**Calculated band gap, mean nearest-neighbour distance and density of crystals that contain phosphorus**

Below are 13 crystals that contain phosphorus with their band gap, mean nearest-neighbour distance and density. The values come from HISS calculations in the unnamed code. The mean atomic mass is fixed by the formula and is not an output of the calculations.

| crystal | band gap (eV) | mean atomic mass (u) | mean nearest-neighbour distance (Å) | density (g/cm³) |
|---|---|---|---|---|
| Na3P (ReO3 type) | 1.08 | 24.99 | 2.74 | 1.01 |
| Al3InP4 (Pmm2) | 2.45 | 39.96 | 2.38 | 3.10 |
| AlB3As2P2 (Fmm2) | 1.62 | 33.90 | 2.05 | 3.89 |
| Al2Ga4As3P3 (P3m1) | 2.19 | 54.21 | 2.38 | 4.23 |
| Al2Ga4P3N3 (P3m1) | 0.56 | 38.98 | 2.05 | 4.33 |
| Sr2NiCuP2 (P-6m2) | 0.00 | 59.90 | 2.59 | 4.93 |
| GaP (rock salt) | 0.00 | 50.35 | 2.54 | 5.08 |
| ZnGeSbP (I2_12_12_1) | 1.10 | 72.69 | 2.44 | 5.10 |
| Ti3PO2 (P-3m1) | 0.00 | 34.43 | 2.19 | 5.12 |
| Cd2Ge2As3P (C2) | 1.23 | 78.23 | 2.42 | 5.39 |
| In6SbAs4P (P3m1) | 0.36 | 95.11 | 2.62 | 5.57 |
| MoP (WC type) | 0.00 | 63.46 | 2.43 | 7.58 |
| Mo3As2P (P-62c) | 0.00 | 78.11 | 2.48 | 8.65 |

The extremes of density are Mo3As2P with 8.65 g/cm³ and Na3P with 1.01 g/cm³. There is a general tendency for the density to increase with the mean atomic mass.

Compare Al2Ga4As3P3 with Ti3PO2: the mean atomic mass is 54.21 u and 34.43 u respectively, so Al2Ga4As3P3 has the higher mean atomic mass, yet its density is lower (4.23 g/cm³ against 5.12 g/cm³). Why is Al2Ga4As3P3 less dense than Ti3PO2 when its atoms are heavier? They take up more room, 21.3 Å³ per atom compared with 11.2 Å³. Likewise, Cd2Ge2As3P and MoP do not follow the pattern. Cd2Ge2As3P has the higher mean atomic mass, 78.23 u against 63.46 u. Its density, however, is lower than the one obtained for MoP: 5.39 g/cm³ compared with 7.58 g/cm³. Cd2Ge2As3P has heavier atoms than MoP, yet it is less dense. The reason is the volume per atom, which is 24.1 Å³ for Cd2Ge2As3P and only 13.9 Å³ for MoP. Cd2Ge2As3P and Mo3As2P have nearly the same mean atomic mass (78.23 u and 78.11 u) but clearly different densities (5.39 g/cm³ and 8.65 g/cm³).